**Calculated lattice parameter b and mean nearest-neighbour distance of crystals of space group C2/m that contain tellurium**

Below are SevenNet-0+D3(BJ) values of lattice parameter b and mean nearest-neighbour distance for 9 crystals of space group C2/m that contain tellurium, all calculated with SevenNet.

```
crystal      b (Å)  mean nearest-neighbour distance (Å)
Sr2CaTeO6    5.809                                2.093
Sr2ZnTeO6    5.629                                2.072
BiSbTe3      4.309                                3.045
InBiTe3      4.301                                3.008
Bi2Sb2Te5Se  4.269                                3.027
Sb2Te2O      4.184                                2.547
BiSbTeSe2    4.173                                2.867
Sb4Te3S3     4.120                                2.786
GaTe         4.060                                2.548
```

GaTe sits at the bottom of the lattice parameter b range with 4.060 Å, and Sr2CaTeO6 at the top with 5.809 Å. Within these crystals, the lattice parameter b gives little guide to the mean nearest-neighbour distance.

The calculations say nothing about whether every one of these crystals can be made. Some are purely hypothetical.